## Table of formation energy, mean nearest-neighbour distance and density of states near the Fermi level: crystals that contain molybdenum

We calculated formation energy, mean nearest-neighbour distance and density of states near the Fermi level for 13 crystals that contain molybdenum with PBE, running Quantum ESPRESSO 7.5. The values follow.

```
crystal    structure  formation energy (eV/atom)  mean nearest-neighbour distance (Å)  DOS within 0.2 eV of the Fermi level (states/eV per atom)
VMoN2          P-3m1                     −0.7744                               2.0983                                                       0.49
MnMoB2        I4_1md                     −0.4689                               2.0356                                                       0.48
NbWMoSi6        Fmm2                     −0.4284                               2.6329                                                       0.29
W2MoSi6         C2/m                     −0.3883                               2.6052                                                       0.09
MoP4            C2/c                     −0.3632                               2.2547                                                       0.09
GaMo4P2C       P-3m1                     −0.2570                               2.3375                                                       0.67
NbMo2      CdI2 type                     −0.0810                               2.7635                                                       0.56
W3Mo           Fm-3m                     −0.0054                               2.7519                                                       0.52
WMo2       CdI2 type                     −0.0040                               2.7393                                                       0.55
W3Mo        P4_2/mmc                      0.0859                               2.6069                                                       0.42
NiMo3     Cu3Au type                      0.1081                               2.7358                                                       0.85
MnMo            Cmmm                      0.1155                               2.5862                                                       0.94
IrMo2       fluorite                      0.5620                               2.6067                                                       1.02
```

Mean density of states near the Fermi level: 0.37 states/eV per atom for the 5 crystals that contain tungsten, 0.64 states/eV per atom for the others. Broadly, density of states near the Fermi level rises with formation energy. An exception is MoP4. Its formation energy, −0.3632 eV/atom, is higher than that of VMoN2, −0.7744 eV/atom, but its density of states near the Fermi level, 0.09 states/eV per atom, is lower than the 0.49 states/eV per atom of VMoN2.